Below are 13 crystals of space group Pmm2 that contain oxygen. Their band gaps were calculated with HSE06@PBE. The program was GPAW. The crystal structures were relaxed beforehand with r2SCAN. The mean atomic mass comes from the formula alone. No calculation was needed for it.

```
crystal      band gap (eV)  mean atomic mass (u)
NbPb2SbO6             1.31                  72.5
Mg3Zn2Cd3O8           2.34                  41.8
ZrHfGe2O6             2.42                  51.1
CaZn3O4               2.97                  37.5
ZrHfPb2O6             3.22                  78.0
MgZnO2                3.34                  30.4
K2TaNbO6              3.69                  44.8
ZrSnPb2O6             3.92                  72.0
TaNbO5                3.94                  50.6
BaHf2SnO6             4.21                  70.9
SrZr2PbO6             4.83                  57.3
BaCaHf2O6             5.42                  63.0
Zr3HfO8               6.18                  48.3
```

No crystal in the table has a band gap above that of Zr3HfO8, which is 6.18 eV. No crystal has one below that of NbPb2SbO6, which is 1.31 eV. There is no clear link between the mean atomic mass and the band gap in this set. NbPb2SbO6 (72.5 u) and ZrSnPb2O6 (72.0 u) are close in mean atomic mass. In band gap they are far apart, at 1.31 eV and 3.92 eV.